**Results for crystals of three elements: density of states near the Fermi level and Fermi velocity**

Calculated density of states near the Fermi level and Fermi velocity are given for 6 crystals of three elements. The calculations used LDA and were run in PySCF. The crystal structures had been relaxed with r2SCAN before these calculations. The column of mean atomic mass is included for reference and is determined by composition alone.

\begin{tabular}{lrrr}
\hline
crystal & mean atomic mass (u) & DOS within 0.2 eV of the Fermi level (states/eV per atom) & mean Fermi velocity (×10⁵ m/s) \\
\hline
Rh2WMo (P4/mmm) & 121 & 0.481 & 7.1 \\
PdTeSe (P3m1) & 104 & 0.434 & 5.9 \\
Ru2WMo (P4/mmm) & 120 & 0.998 & 5.3 \\
TaPt2Mo (Pmm2) & 167 & 0.464 & 5.2 \\
Fe2CoSi (F-43m) & 50 & 0.460 & 3.7 \\
AlPt2Mo (Pmm2) & 128 & 0.559 & 3.6 \\
\hline
\end{tabular}

Rh2WMo has the highest Fermi velocity in this set (7.1 ×10⁵ m/s). The lowest value is that of AlPt2Mo (3.6 ×10⁵ m/s). No clear relation between the Fermi velocity and the density of states near the Fermi level is apparent in this table.